Here you will find 15 point defects in crystals that contain phosphorus, each with its outward shift of the neighbours and maximum shift of a host atom as calculated in MACE 0.3.16 at the MACE-MPA-0 level.

| crystal | crystal structure | defect | mean outward shift of neighbours (Å) | max. shift of a host atom (Å) |
|---|---|---|---|---|
| Nb4AsP3 | C2 | As vacancy, cell of 31 atoms | 0.001 | 0.05 |
| Ga2In3AsP4 | R3m | As-on-P antisite (site 3 of 4), cell of 30 atoms | 0.070 | 0.09 |
| In4Sb3P | P-43m | In-on-Sb antisite, cell of 32 atoms | -0.029 | 0.10 |
| InBAsP | P3m1 | As-on-P antisite, cell of 36 atoms | 0.037 | 0.10 |
| Ga4InP5 | R3m | Ga vacancy (site 3 of 4), cell of 29 atoms | -0.109 | 0.17 |
| LaFe4P12 | Im-3 | P-on-Fe antisite, cell of 34 atoms | 0.171 | 0.17 |
| Al3GaAsP3 | Pmm2 | Al-on-P antisite (site 3 of 3), cell of 32 atoms | 0.154 | 0.19 |
| BeGeAsP | R3m | Be-on-Ge antisite, cell of 28 atoms | -0.151 | 0.25 |
| Al2Ga3InP6 | P3m1 | P vacancy (site 4 of 6), cell of 35 atoms | -0.303 | 0.32 |
| Al5As4P | Cm | As vacancy (site 4 of 4), cell of 29 atoms | -0.354 | 0.40 |
| BaLi4P2 | I4_1/amd | Ba vacancy, cell of 27 atoms | -0.081 | 0.43 |
| AlBP2 | R3m | Al vacancy, cell of 27 atoms | -0.339 | 0.50 |
| CdSnAsP | R3m | Cd vacancy, cell of 27 atoms | -0.502 | 0.65 |
| In5Sb2AsP2 | Cm | Sb vacancy (site 1 of 2), cell of 29 atoms | -0.552 | 0.68 |
| GaInP2 | R3m | P vacancy (next to 3 Ga and 1 In), +1.5% biaxial strain in the (0001) plane, cell of 27 atoms | -0.211 | 0.90 |

The outward shift of the neighbours ranges from -0.552 Å for the Sb vacancy in In5Sb2AsP2 up to 0.171 Å for the P-on-Fe antisite in LaFe4P12. The maximum shift of a host atom mostly falls as the outward shift of the neighbours rises. It does not hold for the P-on-Fe antisite in LaFe4P12 and the As vacancy in Nb4AsP3. Here the crystal with the larger outward shift of the neighbours, the P-on-Fe antisite in LaFe4P12 (0.171 Å against 0.001 Å), is also the one whose maximum shift of a host atom is larger (0.17 Å against 0.05 Å).